We calculated the minimum direct gap, lattice parameter a and density for 6 crystals of space group Pnma that contain oxygen with HSE06 in the unnamed code. The results are given in the table. The mean atomic mass needed no calculation of the kind described above, since it followed from the formula alone.

| crystal | mean atomic mass (u) | minimum direct gap (eV) | a (Å) | density (g/cm³) |
|---|---|---|---|---|
| Sr3SiO | 61 | 0.8 | 7.135 | 3.98 |
| SrZnO2 | 46 | 3.8 | 5.848 | 5.56 |
| ZnGeO3 | 37 | 4.0 | 5.071 | 6.68 |
| HfO2 | 70 | 5.0 | 5.533 | 11.78 |
| LaLuO3 | 72 | 6.4 | 6.010 | 8.19 |
| Li2O | 10 | 7.5 | 5.044 | 2.19 |

On the whole, the density was higher where the mean atomic mass was higher. Comparing Sr3SiO with ZnGeO3 gave a counterexample. The mean atomic mass of Sr3SiO, 61 u, was higher than that of ZnGeO3, 37 u, whereas its density, 3.98 g/cm³, was lower than the 6.68 g/cm³ found for ZnGeO3.

The crystal Sr3SiO was the less dense of the two, although its atoms were heavier than those of ZnGeO3. The reason was that they took up more room: the volume per atom was 25.608 Å³ against 9.245 Å³. Since density is the mean atomic mass divided by the volume per atom, the extra volume more than offset the extra mass. Reading down the column, we found the highest density for HfO2 (11.78 g/cm³) and the lowest density for Li2O (2.19 g/cm³).